Calculated maximum atomic spin moment and gap between filled and empty levels of nitrogen-doped crystals that contain oxygen

Table below has 11 nitrogen-doped crystals that contain oxygen. Columns: maximum atomic spin moment and gap between filled and empty levels. All values calculated with HSE06 in the unnamed code. Note on geometry. Relaxed earlier with r2SCAN, a different method.

| crystal | crystal structure | defect | max. spin moment of an atom (μB) | gap between filled and empty levels (eV) |
|---|---|---|---|---|
| CuPb2TeO6 | I4/m | N-doped, cell of 50 atoms | 0.771 | 0.00 |
| CdSnO3 | R-3 | N-doped, cell of 40 atoms | 0.737 | 2.30 |
| ThO2 | fluorite | N-doped, cell of 24 atoms | 0.644 | 0.00 |
| HfTiO4 | P2_1/m | N-doped, cell of 24 atoms | 0.631 | 2.41 |
| MgSc2GeO6 | P2_1/c | N-doped, cell of 40 atoms | 0.612 | 2.97 |
| Ta2O5 | Cmmm | N-doped, cell of 28 atoms | 0.605 | 2.75 |
| Y2Ti2O7 | Fd-3m | N-doped, cell of 44 atoms | 0.601 | 2.28 |
| ZnWO4 | P2/c | N-doped, cell of 24 atoms | 0.573 | 1.87 |
| InGaZnO4 | R3m | N-doped, cell of 28 atoms | 0.562 | 0.00 |
| Lu2TaNbO8 | P2 | N-doped, cell of 24 atoms | 0.552 | 2.32 |
| MgZnO2 | P3m1 | N-doped, cell of 36 atoms | 0.550 | 2.08 |

Maximum atomic spin moment and gap between filled and empty levels do not follow each other here in any clear way. Of these crystals, 3 contain zinc. Their maximum atomic spin moments average 0.562 μB, against 0.644 μB for the others.